Here we look at 9 crystals of space group P3m1. For each one, the table gives the mean nearest-neighbour distance, bulk modulus and minimum optical phonon frequency, calculated with PET-OMat-S using UPET.

```
crystal     mean nearest-neighbour distance (Å)  bulk modulus (GPa)  min. optical phonon at Γ (cm⁻¹)
Si7GeC8                                   1.902               205.0                            95.46
MnZnCd2O4                                 2.103               100.4                            42.37
Ta2W4CN5                                  2.198               353.6                            66.43
Mg2ZnCdSe4                                2.568                46.6                            31.62
Hf2TaSiC2                                 2.330               200.2                            49.99
Pt2RhIr                                   2.712               256.6                            49.08
Fe2Co7Pd                                  2.473               146.8                            29.80
Al2B2PN3                                  1.714               189.8                           107.11
MgMnTe2                                   2.770                36.4                            20.55
```

Among these crystals, the bulk modulus is highest for Ta2W4CN5, where it reaches 353.6 GPa. It is lowest for MgMnTe2, at 36.4 GPa. Comparing any two crystals in the table, the one with the higher bulk modulus will usually have the higher minimum optical phonon frequency too. This is a general pattern rather than a rule without exceptions.

Pt2RhIr does not follow this pattern. Its bulk modulus of 256.6 GPa is higher than the 189.8 GPa of Al2B2PN3, yet its minimum optical phonon frequency, 49.08 cm⁻¹, is lower than that of Al2B2PN3 (107.11 cm⁻¹). We can split the table into two groups. The 3 crystals that contain carbon have an average bulk modulus of 252.9 GPa, and the other crystals average 129.4 GPa.